Data set on crystals of space group Pm: net spin moment per atom, formation energy and volume per atom

For 13 crystals of space group Pm, the net spin moment per atom, formation energy and volume per atom were computed with PBEsol using VASP, and the results are collected in the following table.

| crystal | net moment per atom (μB) | formation energy (eV/atom) | volume per atom (Å³) |
|---|---|---|---|
| CoPtRu2Si4 | 0.0 | -0.666 | 13.18 |
| Al7CoNi4Pt2 | 0.0 | -0.742 | 12.43 |
| ZnCd2CuGe2O8 | 0.1 | -1.325 | 10.91 |
| CoPd4PtSiGe2 | 0.1 | -0.458 | 14.21 |
| CoPd3Pt2Si3 | 0.1 | -0.610 | 13.73 |
| TiNbV2S8 | 0.1 | -0.880 | 18.05 |
| MnAl5Co2AuPt | 0.1 | -0.538 | 13.00 |
| BaCaRu2O6 | 0.3 | -1.825 | 12.18 |
| Fe3CoB4 | 0.4 | -0.447 | 7.69 |
| MnFe2CoB4 | 0.5 | -0.470 | 7.78 |
| Fe2Ni3Pd3 | 1.0 | 0.013 | 12.33 |
| Co6NiRh | 1.4 | 0.049 | 10.90 |
| MnFe4Co | 1.9 | 0.050 | 10.82 |

- A mean net spin moment per atom of 0.9 μB is obtained for the 4 crystals that contain iron, compared with 0.2 μB for the others.
- The net spin moments per atom roughly follow the formation energies, with the larger net spin moments per atom found mostly among the crystals of higher formation energy.
- A counterexample is CoPtRu2Si4, whose formation energy (-0.666 eV/atom) is higher than that of BaCaRu2O6 (-1.825 eV/atom) but whose net spin moment per atom (0.0 μB) is smaller than the value for BaCaRu2O6 (0.3 μB).